### Crystals that contain calcium compared by effective hole mass and minimum direct gap

For 13 crystals that contain calcium, the effective hole mass and minimum direct gap shown below come from calculations with PBE, run in CP2K. Of all the numbers in the table, only the mean atomic mass is fixed by the formula instead of calculated.

```
crystal                    mean atomic mass (u)  hole mass (mₑ)  minimum direct gap (eV)
CaBHO3 (P2_1/c)                              17             3.1                    4.944
Ca2WMoO8 (I-4)                               41             2.2                    3.633
Ca3Sc2N4 (C2/c)                              30             1.5                    2.432
SrCaZr2O6 (Cmmm)                             41             1.3                    3.338
CaHfO3 (cubic perovskite)                    53             1.2                    4.181
BaCa2Ti3O9 (Cmmm)                            34             1.2                    2.006
CaZn2O3 (P3m1)                               36             1.1                    1.120
Ca3Al2N4 (C2/c)                              26             0.8                    2.606
CaTi2PbO6 (I4mm)                             44             0.8                    2.210
Ca2ZnN2 (I4/mmm)                             35             0.8                    0.977
CaCu2O2 (I4_1/amd)                           40             0.6                    1.500
CaTiSeO2 (P3m1)                              40             0.6                    1.361
Ca2YInTe5 (P2_1)                            102             0.4                    0.886
```

Looking at minimum direct gap alone, CaBHO3 leads with 4.944 eV, and Ca2YInTe5 trails with 0.886 eV. As a rule, effective hole mass and minimum direct gap rise together in this table. The tendency has exceptions, among them BaCa2Ti3O9 and Ca3Al2N4. Although the effective hole mass of BaCa2Ti3O9 is larger, at 1.2 mₑ against 0.8 mₑ, its minimum direct gap is smaller: 2.006 eV against 2.606 eV.